### Results for crystals of space group R3: Poisson's ratio, lattice parameter a, density and bulk modulus

Listed below are 8 crystals of space group R3 with their Poisson's ratio, lattice parameter a, density and bulk modulus. All values were calculated with PBEsol in GPAW 26.7.0.

```
crystal        Poisson's ratio  a (Å)  density (g/cm³)  bulk modulus (GPa)
ScAl3O6                 0.2695  4.930            3.960                 220
Ru4SiGe3                0.3016  6.811            9.780                 205
ScAlIn2O6               0.2960  5.291            5.835                 183
Mg2HfSnO6               0.2676  5.286            6.431                 169
LuYSc2O6                0.2641  5.583            5.689                 137
Lu2YScO6                0.2659  5.613            6.876                 133
Sr3Ga3Si2GeH3           0.1854  7.247            4.535                  55
Sr3Ga3SiGe2H3           0.1850  7.270            4.830                  53
```

A tendency can be seen for the bulk modulus to be higher where the Poisson's ratio is higher. This does not hold for Ru4SiGe3 and ScAl3O6. The Poisson's ratio of Ru4SiGe3 is higher (0.3016 against 0.2695), but its bulk modulus is lower, at 205 GPa against 220 GPa. For the 3 crystals that contain germanium, the mean Poisson's ratio is 0.2240. For the remaining ones, it is 0.2726. For ScAl3O6 and Lu2YScO6, the Poisson's ratio is nearly the same, 0.2695 against 0.2659. Their bulk moduli, however, are clearly different, 220 GPa against 133 GPa. The Poisson's ratio ranges from 0.1850 for Sr3Ga3SiGe2H3 to 0.3016 for Ru4SiGe3.